Crystals of the Cu3Au type: density and lattice parameter a

Calculations with PBE in VASP gave the density and lattice parameter a listed here for 11 crystals of the Cu3Au type. The mean atomic mass is not a calculated result but follows from the formula.

```
crystal  density (g/cm³)  mean atomic mass (u)  a (Å)
BeGa3               5.54                 54.55   4.03
SnCl3               3.97                 56.27   4.55
Zr3Cl               5.94                 77.28   4.41
Sr3Ni               3.63                 80.39   5.28
Sn3H                6.41                 89.28   4.52
HgGe3               8.24                104.62   4.39
Ba3Lu               4.77                146.74   5.89
Au3S               14.49                155.74   4.15
W3Mo               16.42                161.87   4.04
HfTa3              15.16                180.33   4.29
W3Bi               17.42                190.12   4.17
```

At 5.89 Å, the lattice parameter a of Ba3Lu is the largest in the table. The smallest is that of BeGa3, at 4.03 Å. Where the lattice parameter a is larger, the density is mostly lower. HfTa3 and BeGa3 go against this tendency. The lattice parameter a of HfTa3 is larger (4.29 Å against 4.03 Å), yet its density is higher: 15.16 g/cm³ against 5.54 g/cm³. At nearly equal lattice parameter a, 4.03 Å for BeGa3 and 4.04 Å for W3Mo, the two crystals differ clearly in density, with 5.54 g/cm³ and 16.42 g/cm³.